# Calculated volume per atom and density for crystals of space group I4/mmm

We calculated the volume per atom and density for 11 crystals of space group I4/mmm, using MACE-MPA-0 in MACE 0.3.16, and collected the results in the table that follows. The mean atomic mass isn't a result of the calculations. It follows directly from the formula.

| crystal | volume per atom (Å³) | density (g/cm³) | mean atomic mass (u) |
|---|---|---|---|
| K2Na2Br2O | 28.7 | 2.480 | 43 |
| Mg3Br4F2 | 26.0 | 3.054 | 48 |
| Sr2CaN2 | 22.1 | 3.662 | 49 |
| BaMn2P2 | 18.6 | 5.534 | 62 |
| Ta8Au | 18.2 | 16.651 | 183 |
| Au2Pd | 17.3 | 16.009 | 167 |
| Sr2SnO4 | 15.3 | 5.551 | 51 |
| LuMn2Si2 | 15.2 | 7.452 | 68 |
| YFe2B2 | 12.4 | 5.944 | 44 |
| SrLi2Ta2O7 | 12.4 | 6.441 | 48 |
| Li2PdH4 | 9.8 | 3.002 | 18 |

Of all the crystals here, the density is highest for Ta8Au (16.651 g/cm³) and lowest for K2Na2Br2O (2.480 g/cm³). The density and the mean atomic mass go the same way on the whole, in that the higher the one, the higher the other, as a rule rather than without fail. The tendency does not hold for every pair. YFe2B2 has the higher density (5.944 g/cm³ against 3.662 g/cm³ for Sr2CaN2), yet its mean atomic mass of 44 u is lower than that of Sr2CaN2, at 49 u. The volume per atom explains it: 22.1 Å³ for Sr2CaN2 against 12.4 Å³ for YFe2B2. That outweighs the heavier atoms of Sr2CaN2, so Sr2CaN2 ends up less dense.